### Effective electron mass and volume per atom of crystals that contain sulfur

Listed are 10 crystals that contain sulfur. For each, effective electron mass and volume per atom were calculated with r2SCAN, using the unnamed code.

<table>
<tr><th>crystal</th><th>electron mass (mₑ)</th><th>volume per atom (Å³)</th></tr>
<tr><td>LuNbS4 (I4_1/a)</td><td>0.9</td><td>22.115</td></tr>
<tr><td>BaSnS3 (P6_3/mmc)</td><td>0.7</td><td>26.146</td></tr>
<tr><td>Cu3PS4 (I-42m)</td><td>0.6</td><td>17.161</td></tr>
<tr><td>KSbS2 (C2/c)</td><td>0.5</td><td>29.848</td></tr>
<tr><td>TaAgS3 (R3c)</td><td>0.5</td><td>20.410</td></tr>
<tr><td>LiBS2 (I-42d)</td><td>0.4</td><td>14.764</td></tr>
<tr><td>NbAu3Se2S2 (Cmm2)</td><td>0.2</td><td>26.763</td></tr>
<tr><td>Ga2Cu2TeS3 (C2)</td><td>0.1</td><td>20.563</td></tr>
<tr><td>Zn2Cd3Se2S3 (R3m)</td><td>0.1</td><td>24.282</td></tr>
<tr><td>Sr6CSN2 (P4/mmm)</td><td>0.1</td><td>24.951</td></tr>
</table>

Across the listed crystals, volume per atom and effective electron mass vary without a clear connection.

These calculations do not show whether all of these crystals can be made. Some exist only on paper.